I computed density of states near the Fermi level and Fermi velocity for 13 crystals that contain cobalt with PBEsol, using Elk. The results are in the table. Before computing the values, I relaxed the structures with r2SCAN. The mean atomic mass is not computed. I derived it from the formula.

| crystal | DOS within 0.2 eV of the Fermi level (states/eV per atom) | mean atomic mass (u) | mean Fermi velocity (×10⁵ m/s) |
|---|---|---|---|
| CoO (rock salt) | 2.0 | 37.5 | 1.177 |
| MnCo3 (Cu3Au type) | 1.8 | 57.9 | 2.139 |
| MnCo (WC type) | 1.3 | 56.9 | 3.149 |
| TiCo2Ir (P4/mmm) | 1.1 | 89.5 | 2.947 |
| TaCo2Ru (P4/mmm) | 1.0 | 100.0 | 3.154 |
| NbCo2Ru (P4/mmm) | 1.0 | 78.0 | 3.247 |
| Co2RuMo (P4/mmm) | 0.9 | 78.7 | 3.225 |
| CoS (NiAs type) | 0.8 | 45.5 | 2.923 |
| GaCo (CsCl type) | 0.7 | 64.3 | 2.637 |
| Al2CoAg (Heusler) | 0.6 | 55.2 | 5.256 |
| CoGe2 (I4/mmm) | 0.6 | 68.1 | 4.973 |
| CoSi2 (fluorite) | 0.3 | 38.4 | 7.508 |
| TaCo2Cu (P4/mmm) | 0.2 | 90.6 | 4.171 |

Of all entries, CoSi2 has the highest Fermi velocity (7.508 ×10⁵ m/s) and CoO the lowest (1.177 ×10⁵ m/s). Where the density of states near the Fermi level is higher, the Fermi velocity is mostly lower. TaCo2Ru and GaCo go against this. TaCo2Ru has the higher density of states near the Fermi level (1.0 states/eV per atom against 0.7 states/eV per atom), yet its Fermi velocity is higher: 3.154 ×10⁵ m/s against 2.637 ×10⁵ m/s.